## Data: density, density of states near the Fermi level and mean nearest-neighbour distance of crystals of the CsCl type

The table lists density, density of states near the Fermi level and mean nearest-neighbour distance for 10 crystals of the CsCl type, calculated with SCAN in VASP 6.6.1. The column of mean atomic mass follows directly from each formula.

<table>
<tr><th>crystal</th><th>density (g/cm³)</th><th>DOS within 0.2 eV of the Fermi level (states/eV per atom)</th><th>mean nearest-neighbour distance (Å)</th><th>mean atomic mass (u)</th></tr>
<tr><td>AlCo</td><td>6.4</td><td>0.354</td><td>2.4356</td><td>43</td></tr>
<tr><td>CuPd</td><td>10.8</td><td>0.901</td><td>2.5682</td><td>85</td></tr>
<tr><td>ReW</td><td>20.4</td><td>0.760</td><td>2.6941</td><td>185</td></tr>
<tr><td>HfCo</td><td>12.7</td><td>0.376</td><td>2.7241</td><td>119</td></tr>
<tr><td>TiAl</td><td>3.9</td><td>0.966</td><td>2.7422</td><td>37</td></tr>
<tr><td>ZrOs</td><td>13.5</td><td>0.160</td><td>2.8213</td><td>141</td></tr>
<tr><td>CdAg</td><td>9.9</td><td>0.246</td><td>2.8843</td><td>110</td></tr>
<tr><td>InGe</td><td>7.1</td><td>0.475</td><td>3.0538</td><td>94</td></tr>
<tr><td>InSn</td><td>7.3</td><td>0.487</td><td>3.2603</td><td>117</td></tr>
<tr><td>InPb</td><td>9.4</td><td>0.478</td><td>3.3349</td><td>161</td></tr>
</table>

The highest density of states near the Fermi level belongs to TiAl, at 0.966 states/eV per atom. The lowest belongs to ZrOs, at 0.160 states/eV per atom. In this table, density of states near the Fermi level does not follow density in any clear way. With only one element changing down its group, the density of states near the Fermi level does not move monotonically (InGe 0.475 states/eV per atom, InSn 0.487 states/eV per atom, InPb 0.478 states/eV per atom).